The data set covers 9 films that contain germanium. For each of them the table gives the minimum direct gap, ionisation energy and electron affinity, calculated with PBE0@PBE in GPAW. All structures come from an earlier relaxation with PBE, and I used them as they were.

```
crystal           crystal structure                    film  minimum direct gap (eV)  ionisation energy (eV)  electron affinity (eV)
GeSnO4(010)                  P2_1/c                   9.9 Å                      3.2                     9.3                   6.120
Ge15Sb2N18(0001)                  –  8 Å, Sb at the surface                      1.9                     6.0                   4.112
Si3Ge(11-20)                   P3m1        15.6 Å, H-capped                      2.4                     5.1                   2.987
GeO2(0001)                   P3_221                   5.8 Å                      4.6                    10.0                   5.436
Cs2GeF6(110)                  Fm-3m                   9.7 Å                      8.9                    10.3                   1.450
SiGe(10-10)                wurtzite         6.8 Å, H-capped                      2.3                     5.3                   2.953
ZrGeO4(001)                  I4_1/a                   5.3 Å                      6.2                     9.1                   3.017
SiGe5(100)                    I-4m2         4.0 Å, H-capped                      3.3                     5.7                   2.435
CsGeBr3(11-20)                  R3m                   4.0 Å                      4.5                     6.7                   2.138
```

In this table Cs2GeF6(110) reaches the largest minimum direct gap, 8.9 eV, while Ge15Sb2N18(0001) has the smallest minimum direct gap, 1.9 eV. I see a tendency for crystals with a larger minimum direct gap to have a higher ionisation energy too, with some exceptions.

Against this tendency, the ionisation energy of Si3Ge(11-20) (5.1 eV) is lower than that of Ge15Sb2N18(0001) (6.0 eV), although Si3Ge(11-20) has a larger minimum direct gap (2.4 eV against 1.9 eV). Of the crystals in the table, 3 contain silicon. Their mean minimum direct gap is 2.7 eV, while the others average 4.9 eV.